For 10 crystals of two elements, the maximum atomic spin moment, density of states near the Fermi level and degree of spin polarisation near the Fermi level below were calculated with r2SCAN in GPAW. All crystal structures had first been relaxed with PBE. Unlike the other columns, the mean atomic mass comes from the formula, not from the calculations.

| crystal | structure | mean atomic mass (u) | max. spin moment of an atom (μB) | DOS within 0.2 eV of the Fermi level (states/eV per atom) | degree of spin polarisation (%) |
|---|---|---|---|---|---|
| MnAu2 | I4/mmm | 150 | 4.030 | 0.3 | 13 |
| FePd | NiAs type | 81 | 3.160 | 0.9 | 68 |
| FePd | R-3m | 81 | 3.159 | 0.8 | 68 |
| FePb | P2_13 | 132 | 2.952 | 0.7 | 53 |
| FeNi | R-3m | 57 | 2.886 | 0.9 | 70 |
| Fe2Ni | cubic Laves | 57 | 2.668 | 0.7 | 27 |
| VSe | NiAs type | 65 | 2.377 | 0.3 | 10 |
| CoPd | WC type | 83 | 2.170 | 0.9 | 73 |
| ZrCo | CsCl type | 75 | 1.446 | 0.5 | 58 |
| RuMo | CsCl type | 99 | 0.661 | 1.2 | 28 |

Where the density of states near the Fermi level is higher, the degree of spin polarisation near the Fermi level tends to be higher as well. RuMo and FePd (R-3m) go against it. Although the density of states near the Fermi level of RuMo (1.2 states/eV per atom) is higher than that of FePd (R-3m) (0.8 states/eV per atom), its degree of spin polarisation near the Fermi level (28 %) is lower than the 68 % of FePd (R-3m).